Calculated values of change in volume per atom and distance to the site's neighbours for 12 point defects in crystals that contain tantalum follow. Method: PBE, program: Quantum ESPRESSO.

| crystal | crystal structure | defect | change in volume (%) | mean distance to neighbours (Å) |
|---|---|---|---|---|
| LaTaO4 | P2_1/c | Mo-doped, cell of 24 atoms | -0.4 | 1.99 |
| TaC | zinc blende | N-doped, cell of 32 atoms | -0.4 | 2.08 |
| Y2TaNbO8 | C2 | Hf-doped, cell of 24 atoms | -3.0 | 2.24 |
| Ta4NbVC4 | C2/m | 25% Zr | 3.1 | 2.26 |
| NaLiTaNbO6 | R3 | Mn-doped, cell of 40 atoms | -1.2 | 2.26 |
| TaNb3N4 | P-6m2 | Hf-doped, cell of 32 atoms | 0.5 | 2.27 |
| TaW2CN2 | Cm | 8.33% P | 2.5 | 2.33 |
| LaYTa2O8 | P2 | Cl-doped, cell of 24 atoms | 5.1 | 2.42 |
| TaSiC2 | P6_3mc | As-doped, cell of 32 atoms | 3.0 | 2.45 |
| TaCo2Ag | P4/mmm | 25% V | -1.8 | 2.65 |
| Ta | bcc | Fe-doped, cell of 32 atoms | -1.4 | 2.78 |
| HfTaSi | Amm2 | 25% Y | 2.8 | 2.96 |

- The distance to the site's neighbours is largest for HfTaSi with 25% Y at 2.96 Å and smallest for Mo-doped LaTaO4 at 1.99 Å.
- Knowing the distance to the site's neighbours of an entry says little about its change in volume per atom in this table.
- Hf-doped Y2TaNbO8 and Hf-doped TaNb3N4 have nearly the same distance to the site's neighbours, 2.24 Å and 2.27 Å, but clearly different changes in volume per atom, -3.0 % and 0.5 %.